### Calculated electron affinity, minimum direct gap and ionisation energy of films that contain sulfur

The table lists 21 films that contain sulfur with their electron affinity, minimum direct gap and ionisation energy. All values were calculated with LDA in GPAW. The structures used here come from an earlier relaxation with r2SCAN.

```
crystal         crystal structure    film  electron affinity (eV)  minimum direct gap (eV)  ionisation energy (eV)
ZrSnS4(110)                  Imma   7.7 Å                     5.6                      0.8                   6.396
GaInS3(100)                  C2/m   8.0 Å                     5.4                      1.5                   6.715
HfSnS4(110)                  Imma   5.1 Å                     5.1                      1.2                   6.191
CuSiAsS(11-20)                R3m   9.4 Å                     5.0                      0.6                   5.330
CdHgS2(100)                Pca2_1   7.2 Å                     4.8                      1.3                   6.110
ZrSO(100)                  P4/nmm   3.6 Å                     4.8                      2.0                   6.667
CdS(11-20)               wurtzite   8.3 Å                     4.6                      1.7                   6.324
CdHg4S5(100)                 Imm2   4.2 Å                     4.4                      1.4                   5.825
GeSnSeS(11-20)                R3m   6.0 Å                     4.4                      1.2                   5.226
MgZn2CdS4(010)                 Cm   7.8 Å                     4.1                      2.4                   6.485
Mg2SeS(100)                  Pmmn   3.8 Å                     3.9                      1.8                   5.748
ZnS(110)              zinc blende   5.7 Å                     3.9                      2.3                   6.211
Pb2SeS(100)                P4/nmm   8.5 Å                     3.7                      1.1                   4.795
PbSO3(010)                 P2_1/m   8.1 Å                     3.6                      2.3                   5.905
YTlS2(11-20)                 R-3m   5.9 Å                     3.6                      1.2                   4.524
Zn2BeS3(11-20)               P3m1   3.7 Å                     3.3                      3.3                   6.606
BPS4(100)                     I-4  13.2 Å                     3.3                      2.3                   5.341
TlBS3(010)                 P2_1/c   5.9 Å                     2.8                      2.3                   4.793
Ca3SeS2(11-20)              P-6m2   8.0 Å                     2.7                      2.2                   4.859
NaHS(001)                  P2_1/m  11.6 Å                     2.5                      3.0                   5.457
Li2SO4(001)                P2_1/c   7.9 Å                     1.4                      5.8                   7.212
```

- Li2SO4(001) has the largest minimum direct gap in the table, 5.8 eV. CuSiAsS(11-20) has the smallest, 0.6 eV.
- The table shows a trend. When the electron affinity is larger, the minimum direct gap is mostly smaller.
- Compare ZrSO(100) and Pb2SeS(100): electron affinity 4.8 eV and 3.7 eV, minimum direct gap 2.0 eV and 1.1 eV. Here the crystal with the larger electron affinity has the larger minimum direct gap, against the trend.
- Of the crystals here, 3 contain oxygen. For them the mean minimum direct gap is 3.4 eV, against 1.8 eV for the others.